Calculated band gap, ionisation energy and electron affinity of films that contain oxygen

Below are calculated values of the band gap, ionisation energy and electron affinity for 12 films that contain oxygen. The method is HSE03, and the program is VASP. The structures used here come from an earlier relaxation with PBEsol.

```
crystal         crystal structure                    film  band gap (eV)  ionisation energy (eV)  electron affinity (eV)
Ta2O5(010)                      –  13 Å, O at the surface          2.003                   6.494                   4.490
CoSbO4(110)                  Imma                   4.2 Å          2.588                   7.268                   4.680
Na2SO4(010)                  Fddd                  12.2 Å          5.814                   7.547                   1.733
TiSnO4(100)                 I-4m2                   5.8 Å          3.436                   7.302                   3.866
CdO(11-20)               wurtzite                   5.5 Å          1.847                   6.481                   4.635
HfO2(001)                  P2_1/c                  10.3 Å          4.931                   7.983                   3.052
ZrTiO4(100)                 I-4m2                   3.9 Å          5.021                   8.083                   3.062
Cu2O(111)                   Pn-3m                   9.8 Å          1.646                   5.538                   3.892
MgTiO3(0001)                    –  9 Å, Mg at the surface          4.999                   6.925                   1.925
ZrHfO4(001)                P2_1/c                   8.0 Å          4.597                   7.242                   2.645
MgZn3O4(11-20)               P3m1                   8.1 Å          3.071                   6.822                   3.751
GeO2(100)                  rutile                   4.4 Å          4.075                   9.723                   5.648
```

The electron affinity is largest for GeO2(100), with 5.648 eV. It is smallest for Na2SO4(010), with 1.733 eV. Crystals with a larger electron affinity mostly have a smaller band gap. There are exceptions. The tendency fails for GeO2(100) and Cu2O(111). Of the two, GeO2(100) has the larger electron affinity, with 5.648 eV against 3.892 eV. But the band gap of GeO2(100) is larger: 4.075 eV against 1.646 eV. ZrTiO4(100) and ZrHfO4(001) also depart from the trend. With 3.062 eV, ZrTiO4(100) has a larger electron affinity than ZrHfO4(001), which has 2.645 eV. The band gap of ZrTiO4(100) (5.021 eV) is still larger than the band gap of ZrHfO4(001) (4.597 eV). Compare TiSnO4(100) with Cu2O(111). Their values of electron affinity are close, at 3.866 eV and 3.892 eV. Their values of band gap are not: 3.436 eV and 1.646 eV.